In this section I turn to 14 crystals of space group Fmmm. Their volume per atom and maximum zone-centre phonon frequency without LO shift, as listed below, come from calculations with PET-OMat-S that I carried out in UPET 0.3.1.

<table>
<tr><th>crystal</th><th>volume per atom (Å³)</th><th>max. phonon at Γ, no LO shift (cm⁻¹)</th></tr>
<tr><td>CoNiB</td><td>8.6</td><td>505</td></tr>
<tr><td>Nb3Al7Ni2</td><td>15.5</td><td>369</td></tr>
<tr><td>Nb3Al7Pt2</td><td>16.2</td><td>360</td></tr>
<tr><td>MnAlIn</td><td>18.4</td><td>351</td></tr>
<tr><td>Co7Ir</td><td>11.4</td><td>244</td></tr>
<tr><td>W4Mo3</td><td>16.0</td><td>236</td></tr>
<tr><td>W6Mo</td><td>16.1</td><td>232</td></tr>
<tr><td>Ta2WMo2</td><td>16.8</td><td>231</td></tr>
<tr><td>NbW4</td><td>16.5</td><td>221</td></tr>
<tr><td>InTlAsCl</td><td>29.6</td><td>213</td></tr>
<tr><td>InTlAsBr</td><td>30.9</td><td>205</td></tr>
<tr><td>InTlAsI</td><td>33.5</td><td>203</td></tr>
<tr><td>AgW4</td><td>16.4</td><td>200</td></tr>
<tr><td>CaBiI</td><td>34.9</td><td>186</td></tr>
</table>

I find that volume per atom and maximum zone-centre phonon frequency without LO shift tend to move in opposite directions: where the volume per atom is larger, the maximum zone-centre phonon frequency without LO shift is usually lower. I note an exception in MnAlIn and W6Mo. Although MnAlIn has a larger volume per atom (18.4 Å³) than W6Mo (16.1 Å³), its maximum zone-centre phonon frequency without LO shift of 351 cm⁻¹ is higher than the 232 cm⁻¹ found for W6Mo.

Whether all of these crystals can be synthesised is not something these calculations reveal, and some of them exist only on paper.